The following table gives the effective electron mass and band gap for 10 crystals of space group Cm. The values are results of PBE+D3(BJ) calculations run in GPAW. The mean atomic mass is obtained from the formula of each compound and is therefore not an outcome of the calculations.

```
crystal     electron mass (mₑ)  band gap (eV)  mean atomic mass (u)
In6Te4SeS                 0.13           0.41                   109
ScSbTe2Se                 0.53           0.36                   100
Ga5InTe5Se                0.16           0.52                    98
In4TeSeS2                 0.10           0.50                    91
HfSn2Se4S2                1.14           0.30                    88
Mo4Te3S5                  0.61           0.53                    77
W3MoS8                    0.62           0.85                    75
Ga3As2P                   0.05           0.78                    65
Al4Sb2AsP                 0.14           0.50                    57
Ga6SeS5                   0.17           1.30                    55
```

Of all crystals listed, HfSn2Se4S2 shows the largest effective electron mass (1.14 mₑ). At the other end of the range stands Ga3As2P, with 0.05 mₑ. The band gap and the effective electron mass do not appear to be related in any systematic way for these crystals. For the rest of the table the mean effective electron mass is 0.47 mₑ, whereas for the 3 crystals that contain gallium it is 0.13 mₑ. Band gaps from PBE+D3(BJ) generally fall short of measured band gaps.